Calculated outward shift of the neighbours and maximum shift of a host atom across point defects in crystals that contain niobium

Using VASP with PBEsol, we calculated the outward shift of the neighbours and maximum shift of a host atom of 11 point defects in crystals that contain niobium, and the results are collected in the table.

| crystal | crystal structure | defect | mean outward shift of neighbours (Å) | max. shift of a host atom (Å) |
|---|---|---|---|---|
| Nb2PC | P6_3/mmc | Nb vacancy, cell of 31 atoms | −0.03 | 0.1 |
| TaNbCo6 | P-6m2 | Co vacancy (site 2 of 2), cell of 23 atoms | −0.01 | 0.1 |
| ZrTiNbN3 | Imm2 | Nb-on-Zr antisite, cell of 30 atoms | −0.01 | 0.1 |
| TaNb3N4 | P-6m2 | N vacancy (next to 6 Nb), cell of 31 atoms | −0.01 | 0.0 |
| ZrHfNb2O8 | I-42m | Hf-on-Nb antisite, cell of 24 atoms | 0.00 | 0.1 |
| HfNb2CN2 | P-3m1 | Nb-on-Hf antisite, cell of 24 atoms | 0.03 | 0.1 |
| Nb3Sn | Pm-3n | Sn-on-Nb antisite, cell of 32 atoms | 0.05 | 0.1 |
| TiNbAlC | P-6m2 | Ti vacancy, +0.5% biaxial strain in the (0001) plane, cell of 31 atoms | 0.07 | 0.1 |
| Nb2CN | P3m1 | Nb vacancy (next to 3 C and 1 N), cell of 35 atoms | 0.15 | 0.4 |
| K2TaNbO6 | Pm | O vacancy (site 5 of 5), cell of 29 atoms | 0.15 | 0.2 |
| LaYNb2O8 | C2 | La-on-Nb antisite (site 2 of 2), cell of 24 atoms | 0.39 | 0.5 |

Across the table, outward shift of the neighbours mostly increases along with maximum shift of a host atom, so a larger maximum shift of a host atom tends to mean a larger outward shift of the neighbours. Consider the Nb vacancy in Nb2PC and the N vacancy in TaNb3N4. Although the maximum shift of a host atom of the Nb vacancy in Nb2PC is larger (0.1 Å against 0.0 Å), its outward shift of the neighbours is smaller: −0.03 Å against −0.01 Å.

Values of outward shift of the neighbours range from −0.03 Å for the Nb vacancy in Nb2PC up to 0.39 Å for the La-on-Nb antisite in LaYNb2O8. Averaged over the 3 crystals that contain oxygen, the outward shift of the neighbours is 0.18 Å. For the rest, it is 0.03 Å.